We calculated the density of states near the Fermi level and substitution energy of 12 fluorine-doped crystals. The method was PBEsol, and the program was the unnamed code. The results fill the table below.

```
crystal	crystal structure	defect	DOS within 0.4 eV of the Fermi level (states/eV per atom)	substitution energy (eV)
La2BiO2	I4/mmm	F-doped, cell of 25 atoms	0.18	-0.33
SrCu2O3	Cmmm	F-doped, cell of 36 atoms	0.32	-0.92
Ti2CN	R-3m	F-doped, cell of 28 atoms	0.33	-0.64
Ti3CN2	C2/m	F-doped, cell of 36 atoms	0.35	-0.57
Hf2Ti4C3N3	Cm	F-doped, cell of 24 atoms	0.35	-2.25
Zr3NbN4	Cmmm	F-doped, cell of 32 atoms	0.37	0.44
Ba2IrO4	I4/mmm	F-doped, cell of 35 atoms	0.41	-1.28
Ti6CN5	C2/m	F-doped, cell of 24 atoms	0.41	-0.04
HfTi2N3	P-3m1	F-doped, cell of 24 atoms	0.41	-0.10
Ti2N	I4_1/amd	F-doped, cell of 30 atoms	0.53	1.28
RuO2	P4_2/mnm	F-doped, cell of 24 atoms	0.62	-0.34
CsO2	I4/mmm	F-doped, −2% biaxial strain in the (001) plane, cell of 24 atoms	1.27	-0.71
```

The substitution energy and the density of states near the Fermi level vary here without a clear connection.

These are neutral defects. The energies count atoms as coming from, or going to, the pure elements.